Each row holds one of 16 crystals that contain tellurium, together with its density and mean nearest-neighbour distance. The values come from r2SCAN+D3(BJ) calculations run in VASP 6.6.1.

\begin{tabular}{lrrr}
\hline
crystal & structure & density (g/cm³) & mean nearest-neighbour distance (Å) \\
\hline
InGeTe3 & P-31m & 5.93 & 2.6291 \\
Hf2VTe2S4 & C2/m & 5.86 & 2.5476 \\
PtTeSe & P6\_3mc & 9.58 & 2.6332 \\
ZrNbTe2S2 & P2/m & 5.65 & 2.6090 \\
ZrTi2Te2Se4 & C2/m & 5.59 & 2.6168 \\
CuBiTeCl2 & Cmcm & 6.21 & 2.7133 \\
HfTaTe4 & P2/m & 8.42 & 2.8175 \\
Mg6Te5Se & P31m & 3.76 & 2.6894 \\
Nb2Mo2Te3Se5 & Pm & 6.90 & 2.6082 \\
ZrHfTeSeS2 & Cm & 5.87 & 2.6245 \\
Pt5TeSe8S & P3m1 & 9.29 & 2.5168 \\
W2TeSe3 & P3m1 & 9.35 & 2.5657 \\
Bi2Sb4Te8Se & Cm & 6.76 & 2.9914 \\
NbW3Te5Se3 & Pm & 8.73 & 2.6394 \\
Al2TeSe & P3m1 & 3.87 & 2.5443 \\
Nb2W2Te2SeS5 & Pm & 6.87 & 2.4923 \\
\hline
\end{tabular}

Between mean nearest-neighbour distance and density there is no evident trend across the listed crystals. At the top end of the mean nearest-neighbour distance range stands Bi2Sb4Te8Se with 2.9914 Å. The bottom end is Nb2W2Te2SeS5 with 2.4923 Å. For PtTeSe the mean nearest-neighbour distance is 2.6332 Å, for ZrTi2Te2Se4 it is 2.6168 Å, almost the same. The density differs clearly, with 9.58 g/cm³ for PtTeSe and 5.59 g/cm³ for ZrTi2Te2Se4.

These results say nothing about whether each crystal can be made. A number of them exist only on paper.